# Crystals that contain iron and their net spin moment per atom, density of states near the Fermi level and degree of spin polarisation near the Fermi level

In this section I turn to 11 crystals that contain iron. Their net spin moment per atom, density of states near the Fermi level and degree of spin polarisation near the Fermi level, as listed below, come from calculations with PBEsol that I carried out in GPAW. The atomic positions and cell shapes are those obtained by an earlier relaxation with PBE.

```
crystal     structure  net moment per atom (μB)  DOS within 0.2 eV of the Fermi level (states/eV per atom)  degree of spin polarisation (%)
Mn2FeCo          P4mm                      1.69                                                        1.0                             54.9
FeCo5           P-3m1                      1.77                                                        1.1                             66.6
Fe2CoPd        P4/mmm                      1.92                                                        0.7                             58.8
Ca2FeMoBi4      P-4m2                      0.30                                                        0.7                             18.6
Fe4Co3Ni         Cmmm                      2.13                                                        1.0                             69.3
ScFe5          P6/mmm                      1.49                                                        0.9                             11.5
MnFeBi2O6          R3                      0.10                                                        0.4                            100.0
FeCl2          rutile                      1.33                                                        1.2                            100.0
Fe3Co3Pt2       P-4m2                      1.75                                                        1.0                             57.6
FePtIr6        P4/mmm                      0.29                                                        1.3                             21.3
MnFePt2          Pmmm                      1.86                                                        0.9                             37.7
```

The degree of spin polarisation near the Fermi level gives little indication of the net spin moment per atom here. The two do not appear to be related in any clear way. I have separated the 5 crystals that contain cobalt from the rest. Their mean net spin moment per atom is 1.85 μB, against 0.90 μB for the others.